For 11 crystals of space group Imma, the volumes per atom were computed with EAM in LAMMPS 22 Jul 2025, and the results appear in the table. The average atomic mass came from the formula alone, not from the calculations.

| crystal | mean atomic mass (u) | volume per atom (Å³) |
|---|---|---|
| FeNi | 57.27 | 10.41 |
| TiW | 115.85 | 16.74 |
| NiPd | 82.56 | 13.17 |
| TiMo | 71.91 | 16.49 |
| AlCu | 45.26 | 14.50 |
| MgAl | 25.64 | 19.20 |
| ZrTaW | 152.00 | 19.56 |
| WMo | 139.90 | 15.88 |
| ZrAlAg | 75.36 | 18.61 |
| AuPd | 151.69 | 15.84 |
| TaW | 182.39 | 16.83 |

Across these crystals, the mean atomic mass and the volume per atom appeared to vary independently. The volume per atom ranged from 10.41 Å³ for FeNi to 19.56 Å³ for ZrTaW.